Table of volume per atom, Poisson's ratio, elastic constant C44 and Young's modulus for crystals that contain zirconium

The table lists volume per atom, Poisson's ratio, elastic constant C44 and Young's modulus for 11 crystals that contain zirconium, calculated with SevenNet-0 in SevenNet 0.13.0.

| crystal | structure | volume per atom (Å³) | Poisson's ratio | C44 (GPa) | Young's modulus (GPa) |
|---|---|---|---|---|---|
| Zr4HfC2N3 | I4/mmm | 12.5 | 0.286 | 98.69 | 310.6 |
| ZrTiPb2O6 | P4/mmm | 13.8 | 0.303 | 65.61 | 194.3 |
| SrZrNi2Sb2 | R3m | 23.3 | 0.327 | 24.22 | 66.4 |
| Zr3Hf2N5 | I4/mmm | 12.1 | 0.338 | 73.91 | 263.4 |
| Sr2ZrPbO6 | P4mm | 15.4 | 0.346 | 17.73 | 96.3 |
| ZrHf2NbN4 | P4/mmm | 11.7 | 0.355 | 57.45 | 249.6 |
| ZrNb3N4 | P-6m2 | 11.2 | 0.357 | 128.21 | 261.5 |
| ZrCoAs | half-Heusler | 16.9 | 0.380 | 32.44 | 103.5 |
| MgZr3 | Pm-3n | 22.7 | 0.403 | 9.65 | 44.0 |
| ZrMo3N4 | P-6m2 | 10.7 | 0.415 | 58.79 | 150.2 |
| Zr3Ga | Cu3Au type | 20.8 | 0.432 | 15.13 | 41.3 |

The volume per atom and the elastic constant C44 tend to move in opposite directions: a larger volume per atom usually comes with a lower elastic constant C44. An exception appears with Zr4HfC2N3 (volume per atom 12.5 Å³, elastic constant C44 98.69 GPa) and ZrMo3N4 (volume per atom 10.7 Å³, elastic constant C44 58.79 GPa): the crystal with the larger volume per atom, Zr4HfC2N3, has the higher elastic constant C44. For the 5 crystals that contain nitrogen, the mean volume per atom is 11.6 Å³. For all other crystals it is 18.8 Å³.